Computed maximum shift of a host atom and defect formation energy across point defects in crystals that contain germanium

Calculations with LDA in CP2K give the maximum shift of a host atom and defect formation energy shown here. The set holds 7 point defects in crystals that contain germanium.

```
crystal     crystal structure                                                       defect  max. shift of a host atom (Å)  defect formation energy (eV)
SiGe4Sn                    Cm  Ge-on-Sn antisite (next to 2 Ge and 2 Si), cell of 36 atoms                          0.127                         −0.14
GeSb2Te4                  R3m                            Te interstitial, cell of 29 atoms                          1.083                          2.48
GaGe2SbTe5               P3m1                                 Sb vacancy, cell of 35 atoms                          0.236                          0.96
Si2Ge3Sn                 P3m1            Sn-on-Ge antisite (site 1 of 6), cell of 48 atoms                          0.133                          0.22
GeSnO4                   Cmmm                             H interstitial, cell of 25 atoms                          0.299                          0.66
Si11Ge3                   R3m                  Si vacancy (site 5 of 11), cell of 41 atoms                          1.961                          3.25
SiGe                     Imm2         Ge vacancy (next to 2 Ge and 2 Si), cell of 29 atoms                          0.462                          3.37
```

Of all the crystals here, the Ge vacancy in SiGe has the highest defect formation energy. Its value is 3.37 eV. The lowest defect formation energy is that of the Ge-on-Sn antisite in SiGe4Sn, −0.14 eV. Look at maximum shift of a host atom and defect formation energy side by side. A larger maximum shift of a host atom usually comes with a higher defect formation energy. The Te interstitial in GeSb2Te4 goes against this. Its maximum shift of a host atom is larger than that of the Ge vacancy in SiGe, 1.083 Å against 0.462 Å. Yet its defect formation energy is lower: 2.48 eV against 3.37 eV. Of the crystals listed, 3 contain tin. On average their defect formation energy is 0.25 eV, against 2.52 eV for the rest.

Each defect is neutral. The energies count atoms as exchanged with the pure elements.